Calculations with PBEsol in VASP 6.6.1 gave the volume per atom and formation energy of 11 crystals that contain rhodium. The table below shows the results.

```
crystal               volume per atom (Å³)  formation energy (eV/atom)
Li2ScRhO4 (P-3m1)                    12.00                      -2.034
LaRhAs (I4_1md)                      21.38                      -1.140
Ti2Al2CoNiRh2 (Cmmm)                 13.10                      -0.714
Al5Ni3CuRh (P4mm)                    12.26                      -0.669
TiRh3 (Cu3Au type)                   13.70                      -0.638
Zr2Rh (I4/mcm)                       19.21                      -0.566
Ti2Rh (I4/mcm)                       15.94                      -0.433
RhRu2 (Cmcm)                         13.36                      -0.010
Ni2PtRh2Ru (C2/m)                    12.80                       0.052
NiCuRh (Imm2)                        11.92                       0.092
Cu4AgRh (R-3m)                       15.30                       0.587
```

- Cu4AgRh has the highest formation energy in the table (0.587 eV/atom). The lowest belongs to Li2ScRhO4 (-2.034 eV/atom).
- No clear link between the volume per atom and the formation energy appears in these data.
- Li2ScRhO4 and NiCuRh have nearly the same volume per atom, 12.00 Å³ and 11.92 Å³. Their formation energy differs clearly, at -2.034 eV/atom and 0.092 eV/atom.
- The mean formation energy is 0.003 eV/atom for the 3 crystals that contain copper. It is -0.685 eV/atom for the rest.